The density and mean nearest-neighbour distance reported here for 15 crystals that contain antimony are calculated values. They were obtained with UPET, using PET-OMat-S.

```
crystal,density (g/cm³),mean nearest-neighbour distance (Å)
K3Sb (P6_3/mmc),2.244,3.5700
AlGaSbP (P3m1),4.098,2.4868
Al5InSb6 (P3m1),4.342,2.7145
Li2VSbO6 (P4/m),4.393,1.9911
Al3Ga2Sb5 (C2),4.566,2.6937
Ga3In2SbAs4 (Cm),5.239,2.5443
AlSb (Pmmn),5.244,2.8636
Sb2Te2S (C2/m),5.372,2.8469
Ga3SbTe5Se (Cm),5.511,2.6936
Sr2AlSbO6 (Fm-3m),5.744,2.1089
InSb (I-4m2),6.946,3.0702
Mn2NiCuSb2 (R3m),7.262,2.5713
Zr5AgSb3 (P6_3/mcm),7.943,2.9129
CeRu4Sb12 (Im-3),8.079,2.6833
Pt6SbAs (P4/nmm),16.953,2.7561
```

With 3.5700 Å, K3Sb has the largest mean nearest-neighbour distance of all crystals in the table, whereas the mean nearest-neighbour distance of Li2VSbO6 is smallest, at 1.9911 Å. When the crystals are compared by density, no consistent trend in the mean nearest-neighbour distance is observed. Comparable values of the density are obtained for Al5InSb6 and Li2VSbO6 (4.342 g/cm³ and 4.393 g/cm³). Their mean nearest-neighbour distances, however, are clearly different: 2.7145 Å for Al5InSb6 and 1.9911 Å for Li2VSbO6. Whether every one of these crystals can be synthesised cannot be determined from such calculations, and some are known only as hypothetical structures.